This section reports calculated outward shift of the neighbours, defect formation energy and maximum shift of a host atom for 13 point defects in crystals that contain arsenic. All values were obtained with LDA as implemented in VASP.

| crystal | crystal structure | defect | mean outward shift of neighbours (Å) | defect formation energy (eV) | max. shift of a host atom (Å) |
|---|---|---|---|---|---|
| AlGaIn2SbAs3 | Pm | As-on-In antisite (next to 2 As and 2 Sb), cell of 32 atoms | -0.02 | 1.2 | 0.09 |
| Ga2InAs3 | Imm2 | Ga-on-In antisite, cell of 30 atoms | -0.13 | -0.2 | 0.14 |
| GaInAs2 | P-4m2 | In-on-Ga antisite, cell of 32 atoms | 0.14 | 0.2 | 0.14 |
| Ga3AsP2 | I-4m2 | As vacancy, cell of 29 atoms | -0.37 | 3.1 | 0.43 |
| Ga2SbAs | P-4m2 | Ga vacancy (next to 2 As and 2 Sb), cell of 23 atoms | -0.43 | 2.4 | 0.57 |
| Al2GaSbAs2 | P3m1 | Ga-on-Al antisite (next to 1 As and 3 Sb), cell of 24 atoms | -0.01 | 0.1 | 0.04 |
| Ga3As2P | P3m1 | P-on-Ga antisite (site 3 of 6), cell of 36 atoms | 0.06 | 2.6 | 0.14 |
| Al4AsP3 | Amm2 | P vacancy (site 2 of 2), −1.2% biaxial strain in the (001) plane, cell of 31 atoms | -0.14 | 4.0 | 0.43 |
| In3As2N | P3m1 | N-on-As antisite (site 2 of 2), cell of 24 atoms | -0.33 | 0.4 | 0.34 |
| In2Pt10AsP | Pmmm | As-on-In antisite, cell of 28 atoms | -0.01 | 1.9 | 0.03 |
| In6SbAs3N2 | P3m1 | N vacancy (site 2 of 2), cell of 35 atoms | -0.02 | -0.4 | 0.95 |
| Al5AsP4 | R3m | Al vacancy (site 3 of 5), cell of 29 atoms | -0.14 | 5.1 | 0.15 |
| AlB3As2P2 | R3m | Al-on-As antisite (4-fold site), cell of 32 atoms | 0.08 | 1.7 | 0.08 |

The largest maximum shift of a host atom in the table belongs to the N vacancy in In6SbAs3N2 (0.95 Å), the smallest to the As-on-In antisite in In2Pt10AsP (0.03 Å). Across the table, the outward shift of the neighbours tends to decrease as the maximum shift of a host atom increases, though not in every case. One departure from the trend concerns the N vacancy in In6SbAs3N2 and the N-on-As antisite in In3As2N. With a maximum shift of a host atom of 0.95 Å, the N vacancy in In6SbAs3N2 lies above the N-on-As antisite in In3As2N at 0.34 Å, but its outward shift of the neighbours, -0.02 Å, is larger than that of the N-on-As antisite in In3As2N, -0.33 Å.